In this example we consider 13 crystals that contain arsenic. For each of them the minimum direct gap, formation energy and effective electron mass were calculated at the PBE level using CP2K 2026.2, and the results are collected in the following table.

```
crystal         structure  minimum direct gap (eV)  formation energy (eV/atom)  electron mass (mₑ)
AlAsO4                I-4                    4.196                       -1.85                0.64
LiZnAsO4              I-4                    3.338                       -1.49                0.47
Li3InMo2As2O14        P-1                    2.806                       -1.68                3.07
Li3AlMo2As2O14        P-1                    2.724                       -1.85                2.37
Cs2AgAsCl6          Fm-3m                    2.288                       -1.28                0.34
TaAsP4O10              Pc                    1.970                       -1.63                1.66
AlAs             wurtzite                    1.684                       -0.48                0.19
Al8As7P                Pm                    1.487                       -0.50                0.32
NaAsSe2              R-3m                    1.240                       -0.52                0.14
Al3SbAs2            I-4m2                    1.113                       -0.37                0.11
Al4Sb3As            P-43m                    0.914                       -0.25                0.17
ScAl2Ga3As6          P3m1                    0.711                       -0.47                0.08
Al2Ga2Sb3As         P-4m2                    0.360                       -0.20                0.03
```

The table suggests an inverse connection between effective electron mass and formation energy. Crystals with a larger effective electron mass usually show a lower formation energy. The tendency does not hold for every pair. Compare AlAs and NaAsSe2: AlAs has the larger effective electron mass (0.19 mₑ against 0.14 mₑ), while its formation energy is higher (-0.48 eV/atom against -0.52 eV/atom). Averaged over the 3 crystals that contain lithium, the effective electron mass comes to 1.97 mₑ, compared with 0.37 mₑ for the others. Not every crystal in this list is known to be makeable. Calculations of this kind cannot decide that, and some of these crystals exist only on paper.